**Results for point defects in crystals that contain sulfur: maximum atomic spin moment and gap between filled and empty levels**

The values in the table come from LDA calculations in SIESTA 5.4.2 and give the maximum atomic spin moment and gap between filled and empty levels of 12 point defects in crystals that contain sulfur. The crystal structures come from an earlier relaxation with PBEsol.

| crystal | crystal structure | defect | max. spin moment of an atom (μB) | gap between filled and empty levels (eV) |
|---|---|---|---|---|
| MgZn3S4 | Pm | As-doped, cell of 32 atoms | 0.5 | 0.044 |
| InBiS3 | – | Sn-doped, sheet, cell of 35 atoms | 0.2 | 0.100 |
| TiSeS | – | 14.3% Fe, sheet | 1.4 | 0.281 |
| MnZnS2 | P3m1 | Ag-doped, cell of 36 atoms | 4.4 | 0.000 |
| HgS | zinc blende | Hg vacancy, cell of 31 atoms | 0.0 | 0.000 |
| MnS | R-3m | Cu-doped, cell of 28 atoms | 4.1 | 0.000 |
| BaFe2S4 | P6_322 | Ni-doped, cell of 28 atoms | 2.5 | 0.173 |
| Pt3Se5S | – | N-doped, sheet, cell of 36 atoms | 0.7 | 0.644 |
| CrCuSO | Pm | O vacancy (site 1 of 2), cell of 31 atoms | 2.6 | 0.410 |
| MgMnS3 | R-3 | V-doped, cell of 30 atoms | 2.5 | 0.022 |
| Mg5ZnS6 | Cmmm | Mg vacancy (site 3 of 3), cell of 23 atoms | 0.0 | 0.000 |
| Zn4CdSe4S | R3m | Sb-doped, cell of 30 atoms | 0.5 | 0.100 |

Across the table, the gap between filled and empty levels gives no clear indication of the maximum atomic spin moment. Averaged over the 3 crystals that contain selenium, the gap between filled and empty levels is 0.342 eV, compared with 0.083 eV for the rest.